For 13 crystals of four elements, we calculated the formation energy and effective hole mass with PBEsol, using GPAW. The results are collected in the table below.

```
crystal,formation energy (eV/atom),hole mass (mₑ)
Zn2Pb2SeS3 (P3m1),-0.49,0.511
Zn6TeSe3S2 (Pm),-0.65,0.261
RbMg4ScAs4 (P2/m),-0.67,0.207
Mg3Hg3Se5S (P31m),-0.72,0.184
Na2AlBSe4 (I-4),-0.74,0.471
NaAg2IBr2 (P3m1),-0.74,0.766
TaNbAg2O6 (R-3),-1.94,1.681
AlCuMo2O8 (P2),-2.00,1.491
Mg4ZnHgO6 (P-3m1),-2.08,1.197
LaMg2SbO6 (R-3),-2.46,1.890
SrTi2SnO6 (P4/mmm),-2.75,0.441
Hf2SiSnO8 (Pm),-2.78,1.877
La2TaNbO8 (P2),-3.25,1.876
```

Of all entries, LaMg2SbO6 has the largest effective hole mass (1.890 mₑ), while Mg3Hg3Se5S has the smallest (0.184 mₑ). In most cases, the crystal with the higher formation energy has the smaller effective hole mass.

An example that does not fit is TaNbAg2O6, whose formation energy (-1.94 eV/atom) is higher than that of SrTi2SnO6 (-2.75 eV/atom), although its effective hole mass (1.681 mₑ) is larger than that of SrTi2SnO6 (0.441 mₑ). The mean effective hole mass is 1.493 mₑ among the 7 crystals that contain oxygen and 0.400 mₑ among all others.